Effective electron mass and minimum direct gap across crystals that contain germanium

Calculated effective electron mass and minimum direct gap for 6 crystals that contain germanium. Method: PBEsol. Code: SIESTA 5.4.2. Structures were relaxed beforehand with a different method, rev-vdW-DF2. The mean atomic mass column comes from the formula, not from the calculations.

| crystal | structure | electron mass (mₑ) | minimum direct gap (eV) | mean atomic mass (u) |
|---|---|---|---|---|
| MgGeO2 | P4mm | 0.623 | 1.509 | 32.2 |
| Sc4GeTe7 | P-3m1 | 0.600 | 0.996 | 95.5 |
| Sc2Ge2Te5 | P-3m1 | 0.469 | 0.744 | 97.0 |
| Ge4TeSe2S | Pm | 0.247 | 0.712 | 76.0 |
| LaGe2SbTe5 | P3m1 | 0.231 | 0.657 | 116.0 |
| YGeSb3Te7 | P3m1 | 0.282 | 0.451 | 118.3 |

Minimum direct gap and effective electron mass tend to rise together here. There are exceptions. Ge4TeSe2S is an exception with respect to YGeSb3Te7. Its minimum direct gap is larger (0.712 eV against 0.451 eV), but its effective electron mass is smaller (0.247 mₑ against 0.282 mₑ). Largest value of effective electron mass is for MgGeO2 (0.623 mₑ). Smallest is for LaGe2SbTe5 (0.231 mₑ).